### Computed band gaps for a set of crystals of space group R-3c

The table lists the band gaps of 10 crystals of space group R-3c, calculated with HSE06@PBE in GPAW. The geometries used here were taken from earlier relaxations with PBE. The mean atomic mass was not calculated but followed directly from the formula of each crystal.

```
crystal  band gap (eV)  mean atomic mass (u)
CaSiO3            5.66                  23.2
RhF3              2.62                  40.0
TeO3              2.39                  43.9
LuAlO3            6.86                  50.0
LaGaO3            4.90                  51.3
LiBiO3            1.49                  52.8
LuYO3             5.32                  62.4
Cs6Cl4O           3.34                  86.8
Cs6Br4O           3.16                 103.0
Cs6I4O            3.23                 120.1
```

The mean atomic mass and the band gap did not show any consistent trend with respect to each other in this set. With 6.86 eV, LuAlO3 showed the largest band gap of all entries. At the other end, the band gap of LiBiO3 was 1.49 eV.